The following table gives calculated values for the band gap and ionisation energy of 11 films that contain strontium. All values come from PBE calculations performed in VASP.

| crystal | crystal structure | film | band gap (eV) | ionisation energy (eV) |
|---|---|---|---|---|
| SrSnO3(100) | Pnma | 5.8 Å | 1.7 | 5.1 |
| NaSrP(10-10) | P-62m | 13.3 Å | 0.6 | 2.7 |
| SrZrTiPbO6(100) | I-4 | 8.6 Å | 2.5 | 5.8 |
| SrH2(311) | fluorite | 10.6 Å | 1.8 | 3.9 |
| BaSrO2(110) | P4/mmm | 10.9 Å | 1.9 | 3.0 |
| Sr2HfO4(010) | Pbam | 10.3 Å | 2.9 | 4.3 |
| SrI2(100) | Pnma | 12.6 Å | 3.9 | 6.3 |
| BaSrF4(11-20) | R-3m | 8.6 Å | 5.5 | 6.4 |
| Sr2ZrTiO6(100) | I4/m | 5.7 Å | 3.5 | 5.4 |
| SrHfCO(11-20) | R3m | 5.2 Å | 0.4 | 2.8 |
| Sr3Ca6BiSb2P3(110) | – | 9 Å, Sb at the surface | 0.3 | 3.6 |

A larger band gap is usually accompanied by a higher ionisation energy in this table. An exception is NaSrP(10-10) compared with Sr3Ca6BiSb2P3(110). Its band gap is larger: 0.6 eV versus 0.3 eV. Its ionisation energy is lower: 2.7 eV versus 3.6 eV.